**Crystals of three elements compared by volume per atom and density**

For 14 crystals of three elements we calculated volume per atom and density with SevenNet-0+D3(BJ), using SevenNet 0.13.0, and collected the results in the table. The mean atomic mass is fixed by the chemical formula rather than computed.

```
crystal	structure	mean atomic mass (u)	volume per atom (Å³)	density (g/cm³)
YAlO3	R-3c	33	10.19	5.342
SrTiO3	P4mm	37	12.03	5.065
MgZn3O4	P3m1	36	12.09	4.883
LiAsO2	P3m1	28	12.68	3.729
GaInN2	P3m1	53	13.58	6.497
YInN2	P2_1/m	58	13.63	7.058
La2Zr2O7	Fd-3m	52	14.42	5.991
SrBi2O6	P-31m	67	16.18	6.861
AlBAs2	R3m	47	17.77	4.384
CdSnO2	Cm	66	18.50	5.905
VCu3Se4	P-43m	70	20.46	5.655
GaCuTe2	I-42d	97	26.82	6.013
K2BrCl	R-3m	48	32.85	2.446
KNaTe	half-Heusler	63	37.91	2.770
```

For the volume per atom, the two ends of the table are YAlO3 at 10.19 Å³ and KNaTe at 37.91 Å³. There is a tendency for the volume per atom to be larger in crystals whose mean atomic mass is higher. An exception appears with SrBi2O6 (mean atomic mass 67 u, volume per atom 16.18 Å³) and K2BrCl (mean atomic mass 48 u, volume per atom 32.85 Å³): the crystal with the higher mean atomic mass, SrBi2O6, has the smaller volume per atom. A mean volume per atom of 13.73 Å³ holds for the 7 crystals that contain oxygen, compared with 23.29 Å³ for the others.